Table of band gap, mean nearest-neighbour distance and density for crystals that contain hafnium

Below you'll find 12 crystals that contain hafnium with their band gap, mean nearest-neighbour distance and density. These are calculated values. The method was optB88-vdW, run in SIESTA. The mean atomic mass column comes straight from the formula, not from any calculation.

| crystal | structure | band gap (eV) | mean nearest-neighbour distance (Å) | mean atomic mass (u) | density (g/cm³) |
|---|---|---|---|---|---|
| HfMoTe2S2 | P3m1 | 0.0 | 2.622 | 99 | 6.7 |
| HfC | rock salt | 0.0 | 2.325 | 95 | 12.6 |
| Hf3AsPS3 | P-6 | 0.0 | 2.572 | 92 | 7.6 |
| HfPbO3 | P4mm | 2.4 | 2.171 | 87 | 9.9 |
| Hf3P2S3 | P-62m | 0.0 | 2.575 | 87 | 7.4 |
| HfS2 | P6_3mc | 1.0 | 2.552 | 81 | 6.0 |
| SrHf2PbO6 | P4/mmm | 3.1 | 2.240 | 75 | 8.7 |
| Hf3Nb3C2N4 | Cm | 0.0 | 2.237 | 75 | 10.7 |
| HfTa3O8 | C2/m | 0.0 | 2.040 | 71 | 9.7 |
| ZrHf3O8 | P-4m2 | 4.2 | 2.078 | 63 | 9.2 |
| CaHfTa2O8 | P2 | 4.0 | 1.978 | 59 | 7.8 |
| HfNbSi2C4 | P3m1 | 0.0 | 1.976 | 47 | 6.0 |

Crystals with a larger mean nearest-neighbour distance mostly have a higher mean atomic mass as well. It is a tendency, not a strict rule. Compare Hf3P2S3 with HfC. Hf3P2S3 has the larger mean nearest-neighbour distance of the two, 2.575 Å against 2.325 Å. Its mean atomic mass is still lower, 87 u against 95 u. Likewise, SrHf2PbO6 and HfPbO3 do not follow it. For mean nearest-neighbour distance, SrHf2PbO6 comes out at 2.240 Å and HfPbO3 at 2.171 Å, so SrHf2PbO6 has the larger mean nearest-neighbour distance. For mean atomic mass, SrHf2PbO6 gives 75 u and HfPbO3 gives 87 u, so the mean atomic mass of SrHf2PbO6 is lower. The largest mean nearest-neighbour distance belongs to HfMoTe2S2, with 2.622 Å. The smallest belongs to HfNbSi2C4, with 1.976 Å.